## A comparison of net spin moments per atom in crystals of four elements

In the following table, 11 crystals of four elements are compared by their net spin moments per atom. These values come from calculations with r2SCAN in VASP. The crystal structures used here had been relaxed beforehand with a different method, PBE+U. The mean atomic mass is included for comparison. It is found from the formula rather than from the calculations.

```
crystal	net moment per atom (μB)	mean atomic mass (u)
K3Mn2ZnF9 (P4/mmm)	0.00	30.9
Mn2Al2Bi2O9 (Pbam)	0.00	48.4
TiZnCoO4 (P4_122)	0.00	33.7
MnTl6Ge2F18 (P-3m1)	0.11	65.5
MnFeNiO4 (Imma)	0.14	33.4
RbKVO3 (Cmcm)	0.17	37.3
Rb2VAuF8 (Immm)	0.17	47.6
Zn4CrAlO7 (P6_3/mmc)	0.23	34.8
K2HfMn3F12 (R-3m)	0.28	36.1
V2Mn9FeO16 (C2/m)	0.39	32.4
Rb2NaCr3F12 (R-3m)	0.50	32.1
```

Comparing the mean atomic mass with the net spin moment per atom does not show a clear pattern in this table. Taking only the 3 crystals that contain zinc, the mean net spin moment per atom comes out as 0.08 μB, compared with 0.22 μB for the remaining ones.